### Poisson's ratio, bulk modulus and shear modulus in a set of crystals of space group C2/m that contain oxygen

The table below lists Poisson's ratio, bulk modulus and shear modulus for 11 crystals of space group C2/m that contain oxygen, calculated with MACE-MPA-0+D3(BJ) in MACE 0.3.16.

| crystal | Poisson's ratio | bulk modulus (GPa) | shear modulus (GPa) |
|---|---|---|---|
| MgZnH4O4 | 0.2491 | 71 | 42.84 |
| Zn2GePb2O8 | 0.2933 | 64 | 30.75 |
| Zn2AlGaIn2O8 | 0.3124 | 164 | 70.42 |
| ScAl2Ag3O6 | 0.3174 | 151 | 62.94 |
| Sc2AlAg3O6 | 0.3259 | 139 | 54.80 |
| Ca2TaBiO6 | 0.3365 | 139 | 50.92 |
| Ce3ZrO8 | 0.3427 | 196 | 68.85 |
| Ce3HfO8 | 0.3487 | 197 | 66.44 |
| LuScO3 | 0.3549 | 149 | 47.77 |
| Ba2Cu2O3 | 0.3575 | 45 | 14.13 |
| LaAlCu2O4 | 0.3726 | 128 | 35.50 |

On the whole, the shear modulus rises with the bulk modulus: where the bulk modulus is higher, the shear modulus is mostly higher too. Compare Ce3HfO8 and Zn2AlGaIn2O8: bulk modulus 197 GPa and 164 GPa, shear modulus 66.44 GPa and 70.42 GPa. Here the crystal with the higher bulk modulus has the lower shear modulus, against the trend. Of all entries, Ce3HfO8 shows the highest bulk modulus (197 GPa) and Ba2Cu2O3 the lowest (45 GPa). The calculations do not establish that each of these crystals can be made. Some of them are, for now, only on paper.